Crystals that contain copper compared by density, volume per atom and density of states near the Fermi level

Below are the density, volume per atom and density of states near the Fermi level of 15 crystals that contain copper. They come from PBE+D3(BJ) calculations in VASP.

| crystal | structure | density (g/cm³) | volume per atom (Å³) | DOS within 0.2 eV of the Fermi level (states/eV per atom) |
|---|---|---|---|---|
| CuBr2 | C2/m | 5.1 | 24.474 | 0.658 |
| Cu2Au2O5 | P-3m1 | 9.9 | 11.200 | 0.758 |
| CuSbS2 | Pmn2_1 | 5.1 | 20.213 | 0.089 |
| CuCl2 | CdI2 type | 3.8 | 19.567 | 1.172 |
| Sr2CuI2O2 | I4/mmm | 5.5 | 22.735 | 0.151 |
| CdCuO2 | P4/mmm | 7.4 | 11.657 | 0.194 |
| CuCl2 | fluorite | 4.0 | 18.811 | 1.562 |
| MgCuPCl | R3m | 3.4 | 18.804 | 0.265 |
| CuC2S2N2 | P-1 | 2.5 | 16.751 | 0.244 |
| CuO | rock salt | 7.1 | 9.297 | 0.737 |
| CuSbSe2 | Pmn2_1 | 6.8 | 21.107 | 0.302 |
| CdCuO2 | P2_1/m | 6.7 | 12.815 | 0.194 |
| CuBi2 | I4/mmm | 11.1 | 23.928 | 0.530 |
| CuSe | wurtzite | 6.0 | 19.861 | 0.726 |
| CuSiO3 | Pmn2_1 | 3.8 | 12.192 | 0.369 |

CuCl2 (fluorite) has the highest density of states near the Fermi level, 1.562 states/eV per atom. CuSbS2 has the lowest density of states near the Fermi level, 0.089 states/eV per atom. Volume per atom and density of states near the Fermi level vary without a clear pattern across the table. CuSbS2 and CuSe have nearly the same volume per atom, 20.213 Å³ and 19.861 Å³. Their densities of states near the Fermi level differ clearly: 0.089 states/eV per atom and 0.726 states/eV per atom.